Calculated formation energy, volume per atom and density are given here for 13 crystals of space group P4/mmm that contain arsenic. The method is MACE-MPA-0, and the program is MACE. No calculation enters the mean atomic mass. It is fixed by the composition.

```
crystal,formation energy (eV/atom),volume per atom (Å³),mean atomic mass (u),density (g/cm³)
InNi6As,-0.1265,12.3,67.74,9.1
ScPb2AsO6,-1.7961,13.1,63.03,8.0
Ni8AsC,0.5662,13.0,55.65,7.1
Cd2AsH,0.1375,18.7,75.19,6.7
Zr2AuAsO6,-1.8312,13.7,55.03,6.7
In2AsP,-0.0107,22.2,83.88,6.3
ScAlAs2,-0.7015,19.9,55.45,4.6
Ca2CuAsO4,-1.8617,13.2,35.33,4.4
Mg4PbAs2P2,-0.2339,24.5,57.36,3.9
Mg4As2Te,-0.3826,25.3,53.52,3.5
Mg4As2Se,-0.5531,23.2,46.58,3.3
Mg4As2S,-0.5952,22.2,39.87,3.0
Ca2AsH,-0.9271,21.9,39.02,3.0
```

The volume per atom ranges from 12.3 Å³ for InNi6As to 25.3 Å³ for Mg4As2Te. Where the volume per atom is larger, the density is usually lower. Compare Mg4PbAs2P2 with Ca2AsH. The volume per atom of Mg4PbAs2P2 is larger: 24.5 Å³ against 21.9 Å³. The density of Mg4PbAs2P2 is higher: 3.9 g/cm³ against 3.0 g/cm³. Density is mean atomic mass over volume per atom. For Mg4PbAs2P2 the volume per atom is larger than for Ca2AsH. Its mean atomic mass is also larger, 57.36 u against 39.02 u. The heavier atoms make Mg4PbAs2P2 the denser of the two. Mg4As2Te and Mg4As2S likewise run against the tendency. The volume per atom of Mg4As2Te, 25.3 Å³, is larger than that of Mg4As2S, 22.2 Å³. The density of Mg4As2Te, 3.5 g/cm³, is still higher than that of Mg4As2S, 3.0 g/cm³. Mg4As2Te has the larger volume per atom of the two. It is still the denser one. Its atoms are heavier on average, at 53.52 u against 39.87 u for Mg4As2S. Density is the mean atomic mass divided by the volume per atom, so this explains the difference.